# Computed gap between filled and empty levels and maximum atomic spin moment for a set of point defects in crystals that contain germanium

The table below lists the gap between filled and empty levels and maximum atomic spin moment of 8 point defects in crystals that contain germanium. All values were calculated with PBE in SIESTA 5.4.2. The crystal structures used here were relaxed beforehand with PBEsol.

```
crystal,crystal structure,defect,gap between filled and empty levels (eV),max. spin moment of an atom (μB)
CrGeTe3,–,"16.7% Al, sheet",0.490,3.29
Li2ZnGeO4,Pc,12.5% N,0.598,0.72
Na2GeO3,Cmc2_1,"Al-doped, cell of 36 atoms",0.093,0.40
Zr2HfGeO8,Pm,"Sc-doped, cell of 24 atoms",0.000,0.28
Si2GeO6,C2,25% B,0.070,0.27
Si2GeN4,I-42d,"Al-doped, cell of 28 atoms",0.000,0.12
Mg2GeSnO6,R3,"Ga-doped, cell of 40 atoms",0.000,0.10
Si4Ge3Sn3,R3m,"Sn vacancy (next to 3 Ge and 1 Si), cell of 29 atoms",0.000,0.00
```

The 3 crystals that contain silicon have a mean gap between filled and empty levels of 0.023 eV, against 0.236 eV for the rest. Across most of the table, the crystals with a larger maximum atomic spin moment are also the ones with a larger gap between filled and empty levels. This does not hold for CrGeTe3 with 16.7% Al and Li2ZnGeO4 with 12.5% N. Although CrGeTe3 with 16.7% Al has the larger maximum atomic spin moment of the two (3.29 μB against 0.72 μB), its gap between filled and empty levels is smaller, at 0.490 eV against 0.598 eV.